Point defects in crystals that contain molybdenum, calculated change in volume per atom, distance to the site's neighbours and substitution energy

This table holds calculated change in volume per atom, distance to the site's neighbours and substitution energy for 10 point defects in crystals that contain molybdenum. The calculations used r2SCAN+rVV10 and were run in the unnamed plane-wave code.

| crystal | crystal structure | defect | change in volume (%) | mean distance to neighbours (Å) | substitution energy (eV) |
|---|---|---|---|---|---|
| Mo3Te4 | R-3 | Bi-doped, cell of 28 atoms | 3.25 | 3.118 | 2.7 |
| RuMo | WC type | W-doped, cell of 36 atoms | 0.08 | 2.733 | 0.1 |
| Nb4WMo3 | P4/mmm | Mn-doped, cell of 32 atoms | -0.81 | 2.743 | 0.5 |
| TaWMo2S8 | Pmm2 | I-doped, cell of 24 atoms | 1.31 | 2.755 | 1.6 |
| Al2WMo5 | P-4m2 | Mn-doped, cell of 32 atoms | -1.02 | 2.841 | 0.7 |
| MoTe2 | P6_3/mmc | Hf-doped, cell of 24 atoms | 1.73 | 2.834 | -0.7 |
| CaMo2PbO8 | I-4 | V-doped, cell of 24 atoms | -4.70 | 1.729 | 0.5 |
| WMo3Te5S3 | Cm | F-doped, cell of 24 atoms | -0.55 | 2.367 | -0.2 |
| Mo2Te3S | P3m1 | Bi-doped, cell of 24 atoms | 0.24 | 2.873 | 1.0 |
| Mo2TeSeS2 | P3m1 | Bi-doped, cell of 36 atoms | 1.05 | 2.851 | 2.2 |

Of all crystals listed, Bi-doped Mo3Te4 has the highest substitution energy (2.7 eV) and Hf-doped MoTe2 the lowest (-0.7 eV). Crystals with a larger distance to the site's neighbours mostly have a higher substitution energy as well. Hf-doped MoTe2 and V-doped CaMo2PbO8 go against this tendency. Hf-doped MoTe2 has the larger distance to the site's neighbours of the two (2.834 Å against 1.729 Å). Yet its substitution energy is lower: -0.7 eV against 0.5 eV. The distance to the site's neighbours is 2.841 Å for Mn-doped Al2WMo5 and 2.834 Å for Hf-doped MoTe2, almost equal. The substitution energy, however, is 0.7 eV and -0.7 eV. Each defect is neutral. Its energy assumes that atoms are exchanged with the pure elements.